This report covers 10 crystals of space group P-3m1 that contain bismuth. Their density of states near the Fermi level, lattice parameter c, density and mean nearest-neighbour distance were obtained from PBEsol calculations carried out in GPAW and are given in the following table.

```
crystal   DOS within 0.2 eV of the Fermi level (states/eV per atom)  c (Å)  density (g/cm³)  mean nearest-neighbour distance (Å)
CrFeBi2                                                        1.30  5.482            10.78                                2.721
VCrBi2                                                         0.92  6.099             9.95                                2.788
InTl2Bi3                                                       0.53  6.490            10.90                                3.186
Ga2InBi3                                                       0.49  6.131             9.26                                3.062
AuSn2Bi                                                        0.47  6.440             9.91                                2.927
CaPb2Bi2                                                       0.44  6.996             8.35                                3.245
Cu3Bi2                                                         0.38  8.114            10.25                                2.642
CaCu2Bi2                                                       0.36  6.678             8.11                                2.751
CaHg2Bi2                                                       0.32  7.121             9.56                                3.001
Mg2CdBi2                                                       0.29  7.418             6.85                                2.979
```

Of the crystals in the table, CrFeBi2 has the highest density of states near the Fermi level, at 1.30 states/eV per atom, and Mg2CdBi2 the lowest, at 0.29 states/eV per atom. Where the lattice parameter c is larger, the density of states near the Fermi level is usually lower. One departure from the trend concerns Cu3Bi2 and CaHg2Bi2. With a lattice parameter c of 8.114 Å, Cu3Bi2 lies above CaHg2Bi2 at 7.121 Å, but its density of states near the Fermi level, 0.38 states/eV per atom, is higher than that of CaHg2Bi2, 0.32 states/eV per atom. VCrBi2 and Ga2InBi3 have nearly the same lattice parameter c (6.099 Å and 6.131 Å) but clearly different values of density of states near the Fermi level (0.92 states/eV per atom and 0.49 states/eV per atom).